**Results for films with (100) faces that contain arsenic, work function and mean nearest-neighbour distance**

For 11 films with (100) faces that contain arsenic, I calculated work function and mean nearest-neighbour distance with PBEsol in GPAW 26.7.0, and the table collects them.

```
crystal          crystal structure                     film  work function (eV)  mean nearest-neighbour distance (Å)
SrCu2As2(100)               I4/mmm                    4.1 Å                 3.5                                2.521
SrNiCuAs2(100)               I-4m2                    4.1 Å                 3.7                                2.456
CaMnFeAs2(100)               I-4m2                    5.7 Å                 3.8                                2.472
Mn2As(100)                  P4/nmm                    5.3 Å                 4.1                                2.408
NbAsP(100)                    C2/m                    4.0 Å                 4.1                                2.340
In2WMoAs2(100)                C2/m                    9.3 Å                 4.2                                2.660
BiAs(100)                     C2/m                    7.2 Å                 4.4                                2.701
NbSiAs(100)                 P4/nmm                   10.4 Å                 4.5                                2.565
Ta3SbAs2P3(100)                  –  12 Å, Sb at the surface                 4.7                                2.560
RuAs2(100)                    Pnnm                   10.9 Å                 4.8                                2.394
TaAsP(100)                    C2/m                    4.0 Å                 5.2                                2.511
```

In this table, work function and mean nearest-neighbour distance don't appear to be related in any clear way. The 3 crystals that contain phosphorus have a mean work function of 4.7 eV, the others one of 4.1 eV. TaAsP(100) has the largest work function here (5.2 eV), and SrCu2As2(100) the smallest (3.5 eV).